## Table of calculated c-axis Drude plasma energy and elastic constant C12: crystals of space group I4/mmm

The table lists the c-axis Drude plasma energy and elastic constant C12 of 12 crystals of space group I4/mmm, calculated with PBEsol in the unnamed plane-wave code.

```
crystal   c-axis Drude plasma energy (eV)  C12 (GPa)
RbN2                                4.304       28.0
Sc2AlC2                             4.402       82.0
TiAl3                               3.980       89.2
ZrH2                                3.906       98.2
WSi2                                3.060      125.4
Ag2BC2                              1.081      152.8
HfTi2CN2                            6.511      173.1
TiTaGe                              3.512      187.9
NiCu2Ru                             3.041      198.4
Zr2VN3                              3.269      202.0
Ta2CuRh                             6.075      240.7
NbPt2                               4.717      283.3
```

The c-axis Drude plasma energy does not follow the elastic constant C12 in any clear way here. Of all entries, HfTi2CN2 reaches the highest c-axis Drude plasma energy (6.511 eV), while Ag2BC2 shows the lowest (1.081 eV).